The table below lists the mean nearest-neighbour distance and band gap of 6 sheets that contain chlorine, calculated with rev-vdW-DF2 in Quantum ESPRESSO.

<table>
<tr><th>crystal</th><th>form</th><th>mean nearest-neighbour distance (Å)</th><th>band gap (eV)</th></tr>
<tr><td>GaCCl</td><td>2 layers</td><td>2.0151</td><td>0.000</td></tr>
<tr><td>TiPbCl6</td><td>single layer</td><td>2.4186</td><td>2.040</td></tr>
<tr><td>MgCl2</td><td>2 layers</td><td>2.5137</td><td>5.730</td></tr>
<tr><td>CdCl2</td><td>turned 180°, Cl over Cd</td><td>2.6595</td><td>3.567</td></tr>
<tr><td>YCl</td><td>single layer</td><td>2.7662</td><td>0.000</td></tr>
<tr><td>PbCl2</td><td>parallel, Cl over Pb</td><td>2.9268</td><td>2.975</td></tr>
</table>

In this table, the mean nearest-neighbour distance and the band gap show no clear relation.